Calculated values of the change in volume per atom and distance to the site's neighbours are presented for 15 point defects in crystals that contain carbon. The calculations were carried out with UPET at the PET-OMat-S level.

\begin{tabular}{lrrrr}
\hline
crystal & crystal structure & defect & change in volume (\%) & mean distance to neighbours (Å) \\
\hline
LiC & Immm & B-doped, cell of 32 atoms & 0.950 & 1.37 \\
ZrHfC2 & R-3m & 12.5\% F & 0.723 & 2.44 \\
HfMoCN & P3m1 & 25\% Sn & 3.777 & 2.33 \\
Hf2TaWC3 & R3m & Sc-doped, cell of 28 atoms & 0.766 & 2.29 \\
TiC & P6\_3/mmc & N-doped, cell of 32 atoms & -0.583 & 2.10 \\
Si3GeSnC3 & Cm & 8.33\% P & 0.004 & 1.87 \\
ZrCdSeC & P3m1 & Ti-doped, cell of 36 atoms & -0.907 & 1.82 \\
Nb2CN & P-6m2 & 12.5\% Sb & 2.693 & 2.44 \\
VTl2CS & P-6m2 & 7.14\% Pb & 0.643 & 2.73 \\
SnC & P3m1 & 16.7\% N & 2.342 & 1.49 \\
C & R-3m & 6.25\% P, +0.5\% biaxial strain in the (111) plane & 3.226 & 1.67 \\
SiC & R3m & 3.12\% Cu & 0.371 & 2.01 \\
Zr2HfCN2 & P3m1 & 25\% S & 7.722 & 2.68 \\
Ti2Ta2NbC5 & R3m & 16.7\% W & 0.072 & 2.20 \\
Ti3CN2 & P-3m1 & 8.33\% Mo & 0.307 & 2.17 \\
\hline
\end{tabular}

VTl2CS with 7.14% Pb shows the largest distance to the site's neighbours of the set (2.73 Å). At the other end lies B-doped LiC, with 1.37 Å. Comparison of the change in volume per atom with the distance to the site's neighbours reveals no consistent trend across these crystals. A mean distance to the site's neighbours of 2.44 Å is obtained for the 4 crystals that contain hafnium, as opposed to 1.99 Å for the rest of the set.